**A comparison of mean nearest-neighbour distance, density and effective electron mass in crystals that contain silicon**

Using SIESTA with PBE, the mean nearest-neighbour distance, density and effective electron mass were calculated for 11 crystals that contain silicon, and the results are collected in the table below.

```
crystal,mean nearest-neighbour distance (Å),density (g/cm³),electron mass (mₑ)
Hf6SiSnO16 (C2/m),2.02,8.350,0.52
Zr2SiPbO8 (I-4m2),1.91,5.844,0.74
In2Si2O7 (C2/m),1.74,4.803,0.34
Si3N4 (Fd-3m),1.82,3.909,0.39
Mg2SiGeN4 (Pc),1.88,3.665,0.28
SiGeO4 (P2_1),1.69,3.204,0.64
SiSn3S8 (C2),2.33,3.190,0.42
ZrSiGeO6 (P2),1.72,2.842,0.91
SiO2 (Fddd),1.63,2.353,0.55
SiCO4 (F-43m),1.42,2.091,0.93
SiO2 (P6_3/mmc),1.63,1.882,1.09
```

Of the crystals in the table, Hf6SiSnO16 has the highest density, at 8.350 g/cm³, and SiO2 (P6_3/mmc) has the lowest density, at 1.882 g/cm³. When the crystals are compared, those with a larger mean nearest-neighbour distance usually also show a higher density, though there may be exceptions. SiSn3S8 departs from this tendency: its mean nearest-neighbour distance is larger than that of In2Si2O7 (2.33 Å against 1.74 Å), yet its density is lower (3.190 g/cm³ against 4.803 g/cm³).